Formation energy, degree of spin polarisation near the Fermi level and volume per atom of crystals of space group P3m1 that contain iridium

The table lists the formation energy, degree of spin polarisation near the Fermi level and volume per atom of 8 crystals of space group P3m1 that contain iridium. All values were calculated with PBEsol in GPAW.

```
crystal,formation energy (eV/atom),degree of spin polarisation (%),volume per atom (Å³)
CoNiCuIr,0.09,33,12.0
NiCuIr,0.08,13,12.2
NiIr,0.09,21,12.5
CoIr,0.08,21,12.5
AlCoCuIr,-0.07,3,12.6
CoCuRhIr,0.07,16,12.7
CoCuAgIr,0.18,25,13.4
CoNi2Ir3Si3,-0.23,8,13.5
```

The range of the formation energy runs from -0.23 eV/atom for CoNi2Ir3Si3 to 0.18 eV/atom for CoCuAgIr. A higher degree of spin polarisation near the Fermi level usually means a higher formation energy in this table. The link is a tendency, not an exact one. An exception appears with CoNiCuIr and CoCuAgIr. Of the two, CoNiCuIr has the higher degree of spin polarisation near the Fermi level: 33 % versus 25 %. Its formation energy, however, is lower: 0.09 eV/atom versus 0.18 eV/atom.